The table lists 12 point defects in crystals that contain aluminium together with their change in volume per atom and distance to the site's neighbours, calculated with PET-MAD-S 1.6 in UPET 0.3.1.

```json
[
  {"crystal": "AlInCdO4", "crystal structure": "Imma", "defect": "Ga-doped, cell of 28 atoms", "change in volume (%)": -2.390, "mean distance to neighbours (Å)": 1.9267},
  {"crystal": "ThAl4C4", "crystal structure": "I4/m", "defect": "Ge-doped, cell of 27 atoms", "change in volume (%)": 0.262, "mean distance to neighbours (Å)": 1.9881},
  {"crystal": "AlInAsP", "crystal structure": "Pmm2", "defect": "Ge-doped, cell of 24 atoms", "change in volume (%)": 0.235, "mean distance to neighbours (Å)": 2.4026},
  {"crystal": "Al5InAs4P2", "crystal structure": "Pmm2", "defect": "Si-doped, cell of 24 atoms", "change in volume (%)": 1.223, "mean distance to neighbours (Å)": 2.4280},
  {"crystal": "AlNi2As", "crystal structure": "Pmn2_1", "defect": "12.5% Zn, −0.8% biaxial strain in the (001) plane", "change in volume (%)": 0.121, "mean distance to neighbours (Å)": 2.5619},
  {"crystal": "Al6Sb3As2P", "crystal structure": "P31m", "defect": "Ga-doped, cell of 36 atoms", "change in volume (%)": -0.152, "mean distance to neighbours (Å)": 2.5658},
  {"crystal": "Al2Pt", "crystal structure": "antifluorite", "defect": "Ge-doped, cell of 24 atoms", "change in volume (%)": 0.165, "mean distance to neighbours (Å)": 2.5694},
  {"crystal": "Al5GaAs3N3", "crystal structure": "P3m1", "defect": "Te-doped, cell of 48 atoms", "change in volume (%)": 1.611, "mean distance to neighbours (Å)": 2.5882},
  {"crystal": "AlGa2InAs4", "crystal structure": "Pm", "defect": "12.5% Se", "change in volume (%)": 1.184, "mean distance to neighbours (Å)": 2.6199},
  {"crystal": "Al3Sb2P", "crystal structure": "Imm2", "defect": "Sn-doped, cell of 30 atoms", "change in volume (%)": 2.541, "mean distance to neighbours (Å)": 2.6281},
  {"crystal": "Al2Cu", "crystal structure": "I4/mcm", "defect": "25% Nb", "change in volume (%)": 8.137, "mean distance to neighbours (Å)": 2.6666},
  {"crystal": "Al2CuRh", "crystal structure": "Pmm2", "defect": "Ag-doped, cell of 24 atoms", "change in volume (%)": 2.076, "mean distance to neighbours (Å)": 2.6720}
]
```

Of all crystals listed, Ag-doped Al2CuRh has the largest distance to the site's neighbours (2.6720 Å) and Ga-doped AlInCdO4 the smallest (1.9267 Å). A larger distance to the site's neighbours goes, as a rule, with a larger change in volume per atom.

An exception is Ga-doped Al6Sb3As2P compared with Ge-doped ThAl4C4. Although Ga-doped Al6Sb3As2P has the larger distance to the site's neighbours, 2.5658 Å against 1.9881 Å, its change in volume per atom of −0.152 % is smaller than the 0.262 % of Ge-doped ThAl4C4. With almost equal distance to the site's neighbours, at 2.6666 Å for Al2Cu with 25% Nb and 2.6720 Å for Ag-doped Al2CuRh, the two crystals differ distinctly in change in volume per atom, at 8.137 % and 2.076 % respectively.